We used the unnamed code with PBEsol to calculate the Poisson's ratio and shear modulus of 18 crystals that contain titanium. The table shows what came out.

```
crystal             structure  Poisson's ratio  shear modulus (GPa)
YTiSn                  P4/nmm            0.306                 37.3
ZrTiCu                 P4/nmm            0.343                 42.5
TiGa2Ag                 I-4m2            0.323                 45.8
TiBiO3       cubic perovskite            0.388                 47.1
TiGe3N4O2                  P1            0.237                 47.2
TiAl2Ru                 F-43m            0.353                 56.3
CdTiO3                    R3c            0.312                 64.0
Ti4Pt4Si3Ge             P-43m            0.322                 71.4
HfTi2WSi4                Pmm2            0.299                 73.1
TiNiWMo                 F-43m            0.353                 75.7
Ti2PtMo               Heusler            0.303                 96.2
TiNbAl6                P4/mmm            0.172                102.8
Ti3Ta3Si4                Amm2            0.236                121.5
TiWSi2Ge2                P4mm            0.189                133.0
TiV3Al2C2                P3m1            0.193                134.1
ZrHfTi2N4                P4mm            0.240                170.9
HfTiN2                 P4/mmm            0.240                179.5
Ti3NbN4                 Pm-3m            0.229                204.9
```

Most of the time, the crystals whose shear modulus is higher are the ones whose Poisson's ratio is lower. One case that goes against this is TiNiWMo compared with YTiSn. With a shear modulus of 75.7 GPa against 37.3 GPa, TiNiWMo has the higher shear modulus, but its Poisson's ratio of 0.353 is higher than the 0.306 of YTiSn. The 4 crystals that contain nitrogen have a mean shear modulus of 150.6 GPa, compared with 78.6 GPa for the others.